The table below has 8 point defects in crystals that contain silicon in it. The columns are change in volume per atom and distance to the site's neighbours. None of it is measured. It all comes from PET-OMAD-S runs in UPET.

```
crystal,crystal structure,defect,change in volume (%),mean distance to neighbours (Å)
SiC,R3m,3.12% Ge,2.506,2.172
Si5Ge,C2/m,"P-doped, cell of 36 atoms",-0.435,2.353
VCoSi,I-4m2,"Hf-doped, −1% biaxial strain in the (001) plane, cell of 24 atoms",1.589,2.409
SiAs2,Pa-3,"Se-doped, cell of 24 atoms",0.540,2.571
PdPt3Si2Ge2,Pm,12.5% Ga,-0.221,2.637
TiSi,Pnma,"In-doped, cell of 32 atoms",2.287,2.687
Ti5TaSi2C4,P3m1,16.7% Ga,0.539,2.896
BaSrSi4,P2/m,"K-doped, cell of 24 atoms",0.083,3.226
```

Sort by the change in volume per atom and look at the distance to the site's neighbours. It jumps around. No clear relation. The distance to the site's neighbours runs from 2.172 Å for SiC with 3.12% Ge up to 3.226 Å for K-doped BaSrSi4.